Computed ionisation energy and electron affinity for films with (010) faces that contain phosphorus

Take 12 films with (010) faces that contain phosphorus. Their ionisation energy and electron affinity, as listed below, were obtained from PBEsol calculations in GPAW. The structures were relaxed beforehand. That was done with PBE.

```
crystal         crystal structure    film  ionisation energy (eV)  electron affinity (eV)
RuP4(010)                     P-1  13.2 Å                    5.21                   5.096
AlGa3AsP3(010)                 Cm   7.9 Å                    5.34                   4.092
AlGa2As2P(010)               Imm2   8.0 Å                    5.20                   4.138
AlGaInP3(010)                Imm2   4.0 Å                    5.57                   3.911
Al2GaInP4(010)                 Cm   7.9 Å                    5.51                   4.112
Al2AsP(010)                    Cm  17.9 Å                    5.51                   4.533
Ta2AsP(010)                  Imm2   3.4 Å                    4.88                   4.825
Ga3Sb2P(010)                 Imm2   6.3 Å                    4.90                   4.799
TaNbAsP(010)                 Imm2   3.4 Å                    4.92                   4.804
Al2GaAsP2(010)               Imm2  17.8 Å                    5.32                   4.394
AlGa2InP4(010)                 Cm   9.9 Å                    5.48                   4.009
Nb2AsP(010)                  Imm2   3.4 Å                    4.94                   4.863
```

Now compare the electron affinity with the ionisation energy. Crystals whose electron affinity is larger mostly have a lower ionisation energy. This is a tendency, not a strict rule. RuP4(010) and Ga3Sb2P(010) break the pattern. The electron affinity of RuP4(010) is larger: 5.096 eV against 4.799 eV. But its ionisation energy is higher: 5.21 eV against 4.90 eV. Now split the table. 7 crystals contain aluminium. Their mean electron affinity is 4.170 eV. The others average 4.877 eV.